A look at Fermi velocity and density of states near the Fermi level in crystals of two elements

For 7 crystals of two elements, the Fermi velocity and density of states near the Fermi level shown below come from calculations with PBEsol, run in SIESTA 5.4.2. The structures themselves come from an earlier relaxation with LDA. No calculation was needed for the mean atomic mass, which the formula determines.

```
crystal  structure  mean atomic mass (u)  mean Fermi velocity (×10⁵ m/s)  DOS within 0.2 eV of the Fermi level (states/eV per atom)
MnBi     NiAs type                   132                            5.24                                                       0.52
InSb          Pmmn                   118                           12.09                                                       0.38
MnRh        P4/mmm                    79                            4.92                                                       1.01
TiMo          Cmmm                    72                            4.82                                                       1.08
CoGe     NiAs type                    66                            5.10                                                       0.54
MoP      NiAs type                    63                            6.16                                                       0.41
MnS      rock salt                    43                            6.02                                                       0.67
```

By and large, the higher the Fermi velocity, the lower the density of states near the Fermi level. Not every pair fits. With a Fermi velocity of 6.02 ×10⁵ m/s, MnS is ahead of MnBi at 5.24 ×10⁵ m/s, but its density of states near the Fermi level of 0.67 states/eV per atom is higher than the 0.52 states/eV per atom of MnBi. TiMo tops the list for density of states near the Fermi level with 1.08 states/eV per atom, while InSb comes last with 0.38 states/eV per atom.